# Young's modulus, volume per atom and bulk modulus of crystals that contain zinc

This table reports calculated Young's modulus, volume per atom and bulk modulus for 8 crystals that contain zinc. The calculations used PBE+D3(BJ) in SIESTA 5.4.2.

```
crystal     structure  Young's modulus (GPa)  volume per atom (Å³)  bulk modulus (GPa)
ZnGeN2           R-3m                 268.43                 9.701              204.37
MgZnO2           P3m1                 111.95                12.108              130.37
ZnSe           P6_222                 103.97                20.259               83.50
MgZn3Cd2O6         C2                  76.24                13.467              118.64
ZnCdHgS3         P3m1                  49.48                23.826               62.24
ZnCdSe2          P3m1                  46.51                25.969               57.91
ZnCdTe2          P3m1                  42.15                31.865               47.13
ZnCdHgSe3        P3m1                  38.01                27.566               52.63
```

The sequence of crystals by volume per atom is reproduced exactly, in reverse, by their sequence by bulk modulus. Separating the 5 crystals that contain cadmium from the others gives mean volume per atom values of 24.539 Å³ and 14.023 Å³, respectively. The smallest volume per atom in the table is that of ZnGeN2 (9.701 Å³), and the largest volume per atom is that of ZnCdTe2 (31.865 Å³).